Quantum ESPRESSO calculations at the PBEsol level supplied the static permittivity, effective hole mass, effective electron mass and formation energy of the 14 crystals of space group P3m1 collected here.

```
crystal    static relative permittivity  hole mass (mₑ)  electron mass (mₑ)  formation energy (eV/atom)
Mg3Te2Se                            7.9            0.52                 0.2                       -0.94
MgBeSe2                             8.2            0.53                 0.2                       -0.90
Zn3BeS4                             8.5            0.48                 0.2                       -0.86
Zn2BeS3                             8.5            0.43                 0.2                       -0.88
MgBeCdS3                            8.6            0.52                 0.2                       -0.94
Zn2BeSeS2                           9.1            0.35                 0.2                       -0.79
ZnBeTe2                             9.7            0.30                 0.3                       -0.34
MgPbSeS                             9.9            0.59                 0.4                       -0.76
YAl3N4                             11.0            0.79                 0.3                       -1.35
Al2GaP3                            11.2            0.28                 0.3                       -0.52
SiSnC2                             12.0            0.47                 0.3                        0.41
YAlO3                              13.3            1.28                 0.4                       -3.09
SrMg2AsP                           14.7            0.29                 0.4                       -0.97
ScAgS2                             18.3            0.44                 0.8                       -1.26
```

Sorting the table by static permittivity reveals a broad trend: crystals with a higher static permittivity mostly have a larger effective electron mass too. The rule does not hold for every pair. SiSnC2 has a higher static permittivity than MgPbSeS (12.0 against 9.9), yet a smaller effective electron mass (0.3 mₑ against 0.4 mₑ). At the top stands ScAgS2, whose static permittivity of 18.3 is the highest in the table. At the other end lies Mg3Te2Se, at 7.9.

A calculation can describe a crystal without showing that it can be made. Some of the crystals here exist only on paper.